### Maximum atomic spin moment and gap between filled and empty levels for a set of point defects in crystals that contain tungsten

Given below are maximum atomic spin moment and gap between filled and empty levels of 10 point defects in crystals that contain tungsten, as calculated with PBE using CP2K 2026.2. Structures were relaxed beforehand with PBEsol, not with the method used here.

| crystal | crystal structure | defect | max. spin moment of an atom (μB) | gap between filled and empty levels (eV) |
|---|---|---|---|---|
| WO3 | P4/nmm | W vacancy, cell of 31 atoms | 0.00 | 0.000 |
| W3MoO12 | P4 | 8.33% N | 0.67 | 0.000 |
| MgZnW2O8 | P2 | Zn-on-W antisite (site 1 of 2), cell of 24 atoms | 0.00 | 0.000 |
| WMoSe4 | – | Mo vacancy, sheet, cell of 35 atoms | 0.00 | 0.000 |
| WMoO6 | P4mm | W vacancy, cell of 31 atoms | 0.00 | 0.000 |
| WSeS | – | P-doped, sheet, cell of 36 atoms | 0.37 | 0.130 |
| W2MoS6 | – | Mo-on-S antisite (next to 2 Mo and 1 W), sheet, cell of 27 atoms | 2.17 | 0.321 |
| Zr2WMoO10 | Cm | 5% N | 0.69 | 0.601 |
| Sr2NiWO6 | I4/m | Mo-doped, cell of 40 atoms | 1.63 | 1.055 |
| SrWO4 | I4_1/a | W vacancy, cell of 23 atoms | 1.48 | 1.893 |

Where the maximum atomic spin moment is larger, the gap between filled and empty levels is usually larger as well. The trend is not followed by the Mo-on-S antisite in W2MoS6 and the W vacancy in SrWO4. The maximum atomic spin moment of the Mo-on-S antisite in W2MoS6 is larger (2.17 μB, against 1.48 μB for the W vacancy in SrWO4), while the gap between filled and empty levels of the Mo-on-S antisite in W2MoS6, at 0.321 eV, is smaller than the 1.893 eV of the W vacancy in SrWO4.